In this exercise we look at 10 crystals that contain tantalum. Their density, formation energy and volume per atom were calculated with r2SCAN, using VASP 6.6.1, and are listed in the table. One column is not a calculated result: the mean atomic mass, which is fixed by the formula.

| crystal | structure | mean atomic mass (u) | density (g/cm³) | formation energy (eV/atom) | volume per atom (Å³) |
|---|---|---|---|---|---|
| TaAl10Cu | R-3 | 42.9 | 4.6 | -0.0586 | 15.58 |
| TaCd2SbAs4 | Pmm2 | 103.4 | 6.1 | -0.0246 | 28.33 |
| TaNb5N6 | Cm | 60.8 | 9.3 | -1.3437 | 10.86 |
| TaNb4CN4 | Amm2 | 62.1 | 9.4 | -1.1626 | 10.97 |
| TiTaNbN3 | Imm2 | 60.6 | 9.7 | -1.4085 | 10.35 |
| Ta2NbVC4 | Pmm2 | 69.2 | 10.7 | -0.6557 | 10.72 |
| TiTaNbRu3 | Amm2 | 104.2 | 11.3 | -0.4843 | 15.33 |
| TaWC2 | P3m1 | 97.2 | 12.1 | 0.2179 | 13.35 |
| Ta6NbC7 | Immm | 90.2 | 13.4 | -0.7228 | 11.16 |
| Ta3VW2N6 | Pmm2 | 87.1 | 14.1 | -0.9872 | 10.29 |

For the volume per atom, the extremes are TaCd2SbAs4 at 28.33 Å³ and Ta3VW2N6 at 10.29 Å³. In most cases, a crystal with a higher formation energy also has a larger volume per atom. Against this tendency, Ta2NbVC4 has a higher formation energy than TaNb4CN4 (-0.6557 eV/atom against -1.1626 eV/atom) and still a smaller volume per atom (10.72 Å³ against 10.97 Å³). Likewise, TaWC2 does not fit the pattern when set beside TaAl10Cu. Its formation energy is higher (0.2179 eV/atom against -0.0586 eV/atom), yet the volume per atom of TaWC2 is smaller than that of TaAl10Cu, 13.35 Å³ against 15.58 Å³.